# Volume per atom and density in a set of crystals of four elements

For 17 crystals of four elements, the volume per atom and density were calculated with r2SCAN, using VASP 6.6.1, and are listed in the table. The column for mean atomic mass needs no calculation, since the formula determines it.

| crystal | structure | mean atomic mass (u) | volume per atom (Å³) | density (g/cm³) |
|---|---|---|---|---|
| TaVWN3 | Amm2 | 76.3 | 9.91 | 12.78 |
| NiPtSiGe | P2_1/m | 88.6 | 14.26 | 10.32 |
| Ba3Hf2SnO9 | P-3m1 | 68.8 | 14.32 | 7.97 |
| HfTaNb2O8 | Pmmm | 56.1 | 11.99 | 7.77 |
| TiTaMo2Si4 | Pmm2 | 66.6 | 15.10 | 7.33 |
| Cd3Pb3Se4S2 | P4mm | 111.6 | 25.61 | 7.23 |
| La2LuAl3O9 | Cmmm | 45.2 | 10.48 | 7.16 |
| Ba4Ti5PbO15 | P4/mmm | 49.4 | 12.67 | 6.48 |
| ZnCdTeSe | R3m | 96.1 | 28.69 | 5.56 |
| Zr3Ge4Sn2C | Imm2 | 81.4 | 25.74 | 5.25 |
| BaMgAsF | P4/nmm | 63.9 | 23.14 | 4.58 |
| Rb2ZnPtCl6 | P-3m1 | 64.4 | 25.81 | 4.14 |
| AlGa4AsP4 | Cm | 50.5 | 20.75 | 4.04 |
| Al2Ga3As2P3 | Imm2 | 50.6 | 21.30 | 3.94 |
| RbYTeO | Pmm2 | 79.5 | 33.66 | 3.92 |
| Sr2SiCN4 | C2/m | 33.9 | 18.22 | 3.09 |
| Rb2KAsCl6 | Fm-3m | 49.8 | 31.73 | 2.60 |

In most cases, a crystal whose density is higher has a smaller volume per atom. Compare ZnCdTeSe with Sr2SiCN4: the density is 5.56 g/cm³ for ZnCdTeSe and 3.09 g/cm³ for Sr2SiCN4, so ZnCdTeSe has the higher density. Its volume per atom, however, is larger, 28.69 Å³ against 18.22 Å³.

ZnCdTeSe takes up more volume per atom than Sr2SiCN4, yet it is denser. This is explained by its mean atomic mass of 96.1 u, compared with 33.9 u, as density is mass over volume per atom. Ba3Hf2SnO9 and La2LuAl3O9 likewise depart from the pattern. The density is higher for Ba3Hf2SnO9 (7.97 g/cm³) than for La2LuAl3O9 (7.16 g/cm³), whereas the volume per atom is larger for Ba3Hf2SnO9 (14.32 Å³) than for La2LuAl3O9 (10.48 Å³). Ba3Hf2SnO9 is the denser of the two even though its volume per atom is larger. The reason is that its atoms are heavier on average, at 68.8 u against 45.2 u for La2LuAl3O9, and density is mean atomic mass over volume per atom. The crystals Cd3Pb3Se4S2 and La2LuAl3O9 have nearly the same density (7.23 g/cm³ and 7.16 g/cm³), but clearly different values of the volume per atom: 25.61 Å³ and 10.48 Å³. Among these crystals, TaVWN3 has the highest density (12.78 g/cm³) and Rb2KAsCl6 the lowest (2.60 g/cm³). Of the crystals listed, 3 contain tantalum. Their mean density is 9.29 g/cm³, compared with 5.45 g/cm³ for the others.